# Calculated minimum optical phonon frequency, maximum zone-centre phonon frequency without LO shift and band gap for crystals of four elements

In this example, VASP and LDA were used to calculate the minimum optical phonon frequency, maximum zone-centre phonon frequency without LO shift and band gap for 9 crystals of four elements, and the results are collected in the table below.

```json
[
  {"crystal": "In6Sb2As3P", "structure": "Pmm2", "min. optical phonon at Γ (cm⁻¹)": 29.04, "max. phonon at Γ, no LO shift (cm⁻¹)": 292.8, "band gap (eV)": 0.000},
  {"crystal": "TiNiWMo", "structure": "F-43m", "min. optical phonon at Γ (cm⁻¹)": 144.25, "max. phonon at Γ, no LO shift (cm⁻¹)": 257.6, "band gap (eV)": 0.000},
  {"crystal": "Na2CdSe2O6", "structure": "R-3m", "min. optical phonon at Γ (cm⁻¹)": -140.71, "max. phonon at Γ, no LO shift (cm⁻¹)": 827.7, "band gap (eV)": 3.822},
  {"crystal": "ZnCdSeS", "structure": "R3m", "min. optical phonon at Γ (cm⁻¹)": 48.21, "max. phonon at Γ, no LO shift (cm⁻¹)": 310.7, "band gap (eV)": 1.052},
  {"crystal": "Cs2TlNiF6", "structure": "Fm-3m", "min. optical phonon at Γ (cm⁻¹)": 74.63, "max. phonon at Γ, no LO shift (cm⁻¹)": 461.6, "band gap (eV)": 0.000},
  {"crystal": "BaSrZr2O6", "structure": "Pmm2", "min. optical phonon at Γ (cm⁻¹)": -105.33, "max. phonon at Γ, no LO shift (cm⁻¹)": 810.5, "band gap (eV)": 3.201},
  {"crystal": "CaZnSeS", "structure": "P3m1", "min. optical phonon at Γ (cm⁻¹)": -30.83, "max. phonon at Γ, no LO shift (cm⁻¹)": 355.5, "band gap (eV)": 1.760},
  {"crystal": "NbCoRuMo", "structure": "Pmmm", "min. optical phonon at Γ (cm⁻¹)": 101.31, "max. phonon at Γ, no LO shift (cm⁻¹)": 275.8, "band gap (eV)": 0.000},
  {"crystal": "GaB2AsN2", "structure": "Cm", "min. optical phonon at Γ (cm⁻¹)": 149.45, "max. phonon at Γ, no LO shift (cm⁻¹)": 907.7, "band gap (eV)": 0.147}
]
```

As a general pattern, the band gap tends to be smaller where the minimum optical phonon frequency is higher. Some crystals may not follow it. Looking closely, GaB2AsN2 and In6Sb2As3P do not fit the pattern. The minimum optical phonon frequency is 149.45 cm⁻¹ for GaB2AsN2 and 29.04 cm⁻¹ for In6Sb2As3P, while the band gap is 0.147 eV for GaB2AsN2 and 0.000 eV for In6Sb2As3P, so the band gap of GaB2AsN2 is larger. On average, the band gap is 2.211 eV for the 3 crystals that contain selenium and 0.558 eV for the remaining ones.

A general point about LDA: its band gaps are usually smaller than those found in measurements. Here is a simple rule for reading the table: a negative phonon frequency is really an imaginary one. If such a value appears, the structure is not stable in this form.